# Computed volume per atom and density, crystals of space group F-43m that contain aluminium

Below are 19 crystals of space group F-43m that contain aluminium with their volume per atom and density, all calculated with PBE using VASP.

```
crystal     volume per atom (Å³)  density (g/cm³)
MgAl4CdS8                 19.534              3.0
LiCr4AlS8                 18.065              3.3
Li2AlAg                   15.671              3.9
CeYAl4                    20.716              4.5
ZnAl4CdO8                 10.348              4.7
AlGa7N8                   11.623              5.6
SrMgTaAlO6                11.645              5.9
TiAl4W                    15.312              6.1
VMnAlCo                   11.777              6.8
NbMnAlCo                  13.111              7.4
LaNbAlPbO6                12.326              7.6
AlCu2Ag                   14.139              7.7
NbAlAgRu                  16.011              8.5
AlCoAgRu                  14.115              8.7
TaAlCo4                   12.140             10.1
TaMnAlCo                  13.099             10.2
AlNiWMo                   14.438             10.5
ZrHfAlPt                  18.211             11.2
AlAgRuW                   15.461             11.3
```

Here the density does not follow the volume per atom in any clear pattern. Density is the mean atomic mass divided by the volume per atom. With the mass in u and the volume in Å³, multiplying by 1.6605 gives g/cm³. Of these, CeYAl4 has the largest volume per atom (20.716 Å³) and ZnAl4CdO8 the smallest volume per atom (10.348 Å³).